The table below lists the mean nearest-neighbour distance and ionisation energy of 11 single layers, as calculated with vdW-DF-cx in SIESTA.

```
crystal   mean nearest-neighbour distance (Å)  ionisation energy (eV)
LaI3                                     3.17                   6.755
GeBi2Te4                                 3.04                   5.214
CdI2                                     3.00                   6.089
MgI2                                     2.94                   6.247
CdPb2Br6                                 2.86                   6.718
BiSbBr6                                  2.86                   6.885
CsF                                      2.86                   4.841
CdBr2                                    2.79                   7.013
RbF                                      2.76                   5.321
CdCl2                                    2.65                   7.917
AlN                                      1.81                   5.534
```

The largest mean nearest-neighbour distance in the table belongs to LaI3 (3.17 Å). The smallest belongs to AlN (1.81 Å). From these data, no systematic connection between ionisation energy and mean nearest-neighbour distance can be identified.